**Density of states near the Fermi level and Fermi velocity across crystals of two elements**

Here we have 12 crystals of two elements, and for each one the table lists the density of states near the Fermi level and Fermi velocity, all calculated with WC in FLEUR. For the structures, we used ones already relaxed with PBE, a separate method from the one used here.

| crystal | structure | DOS within 0.2 eV of the Fermi level (states/eV per atom) | mean Fermi velocity (×10⁵ m/s) |
|---|---|---|---|
| SnH | P4_2/mmc | 0.29 | 9.7 |
| LiCu3 | I4/mmm | 0.31 | 8.8 |
| TaNi2 | I4/mmm | 0.45 | 4.1 |
| AgPb2 | P6/mmm | 0.52 | 8.4 |
| PdSb | rock salt | 0.54 | 10.5 |
| V2N | CdI2 type | 0.57 | 3.9 |
| VAl | P4/mmm | 0.73 | 3.6 |
| InPt3 | Cu3Au type | 0.78 | 3.8 |
| NbC | WC type | 0.83 | 3.6 |
| TaC | WC type | 0.84 | 3.7 |
| Fe2Ni | CdI2 type | 1.00 | 2.9 |
| TiAl | CsCl type | 1.21 | 2.6 |

Nothing in the table has a density of states near the Fermi level above that of TiAl, 1.21 states/eV per atom, or below that of SnH, 0.29 states/eV per atom. Most of the time, the crystal with the higher Fermi velocity is the one with the lower density of states near the Fermi level. Take PdSb and LiCu3, though. The Fermi velocity of PdSb is higher, 10.5 ×10⁵ m/s to 8.8 ×10⁵ m/s, but its density of states near the Fermi level, at 0.54 states/eV per atom, is higher than the 0.31 states/eV per atom of LiCu3.